## Crystals that contain magnesium: calculated Debye temperature and density

The following table gives the Debye temperature and density for 11 crystals that contain magnesium. These values come from PBEsol calculations carried out in VASP 6.6.1. No calculation enters the mean atomic mass, which is fixed by the chemical formula.

\begin{tabular}{lrrrr}
\hline
crystal & structure & elastic Debye temperature (K) & mean atomic mass (u) & density (g/cm³) \\
\hline
MgCdSi2P4 & I-4 & 410.1 & 40 & 3.2 \\
Mg2Ge & P4/nmm & 367.5 & 40 & 3.3 \\
MgTiB4 & Pmmm & 1153.0 & 19 & 3.6 \\
Y3Mg2Al & P-3m1 & 322.1 & 57 & 3.8 \\
MgSiO3 & R32 & 933.2 & 20 & 3.8 \\
CsMgSb & P4/nmm & 170.2 & 93 & 4.4 \\
Mg3Zn2O5 & C2/m & 694.4 & 28 & 5.0 \\
MgZn5O6 & R3 & 409.9 & 37 & 5.2 \\
CsMgBi & P4/nmm & 141.0 & 122 & 5.4 \\
MgCd2HgTe4 & I-4 & 155.6 & 120 & 5.8 \\
MgGa3InCdO8 & R3m & 470.0 & 42 & 6.0 \\
\hline
\end{tabular}

Crystals with a higher Debye temperature tend to have a lower mean atomic mass. Compared with MgZn5O6, MgGa3InCdO8 has a higher Debye temperature (470.0 K against 409.9 K) but a higher mean atomic mass (42 u against 37 u), contrary to the trend. Of the crystals in the table, MgTiB4 has the highest Debye temperature (1153.0 K) and CsMgBi the lowest Debye temperature (141.0 K).